Calculated outward shift of the neighbours and gap between filled and empty levels of point defects in crystals that contain oxygen

Calculations with r2SCAN in VASP 6.6.1 give the outward shift of the neighbours and gap between filled and empty levels of the 10 point defects in crystals that contain oxygen listed below.

\begin{tabular}{lrrrr}
\hline
crystal & crystal structure & defect & mean outward shift of neighbours (Å) & gap between filled and empty levels (eV) \\
\hline
YInO3 & R32 & Y vacancy, cell of 29 atoms & 0.15 & 0.00 \\
Ga2O3 & Ia-3 & Ga vacancy (site 1 of 2), cell of 39 atoms & 0.13 & 0.46 \\
SrBi2O6 & P-31m & Bi vacancy, cell of 26 atoms & 0.01 & 0.89 \\
Ba2TiSnO6 & Fm-3m & O vacancy, cell of 39 atoms & -0.04 & 1.95 \\
ScAl2GaO6 & R3 & O vacancy (site 2 of 2), cell of 39 atoms & -0.04 & 3.49 \\
TiSiO4 & F-43m & Si-on-Ti antisite, cell of 24 atoms & -0.16 & 4.09 \\
MgZn5O6 & P3m1 & O vacancy (site 2 of 6), cell of 35 atoms & -0.22 & 1.66 \\
Ba2SrWO6 & R-3 & W-on-Ba antisite, cell of 30 atoms & -0.25 & 0.62 \\
Si2GeSnO8 & C2 & O vacancy (site 3 of 4), cell of 23 atoms & -0.29 & 3.93 \\
LaZnSbO & P4/nmm & Sb vacancy, cell of 31 atoms & -0.34 & 0.00 \\
\hline
\end{tabular}

Sorting by outward shift of the neighbours leaves the gap between filled and empty levels without a recognisable pattern.